# Films with (100) faces compared by ionisation energy, minimum direct gap and surface energy

Below are ionisation energy, minimum direct gap and surface energy for 8 films with (100) faces. All numbers come from PBE calculations run in GPAW.

| crystal | crystal structure | film | ionisation energy (eV) | minimum direct gap (eV) | surface energy (J/m²) |
|---|---|---|---|---|---|
| Cs2CdCl4(100) | I4/mmm | 5.4 Å | 6.1 | 3.9 | 0.111 |
| Na4AgCl5(100) | Immm | 8.0 Å | 5.6 | 2.7 | 0.288 |
| BaSrF4(100) | Pmn2_1 | 6.0 Å | 7.2 | 5.9 | 0.452 |
| TiWO5(100) | Pmn2_1 | 5.7 Å | 7.1 | 2.4 | 0.568 |
| NaLaTi2O6(100) | I-42m | 8.2 Å | 6.2 | 2.3 | 0.875 |
| ZnSiO3(100) | C2/m | 11.8 Å | 6.3 | 1.4 | 1.566 |
| MgSiN2(100) | Pna2_1 | 5.3 Å | 4.8 | 2.3 | 1.688 |
| YSc5N6(100) | C2/m | 9.7 Å | 3.4 | 0.7 | 2.594 |

Crystals with a larger minimum direct gap mostly have a lower surface energy, though not in every case. BaSrF4(100) and Cs2CdCl4(100) go against this: BaSrF4(100) has the larger minimum direct gap (5.9 eV against 3.9 eV), yet its surface energy is higher, 0.452 J/m² against 0.111 J/m². The minimum direct gap ranges from 0.7 eV for YSc5N6(100) to 5.9 eV for BaSrF4(100).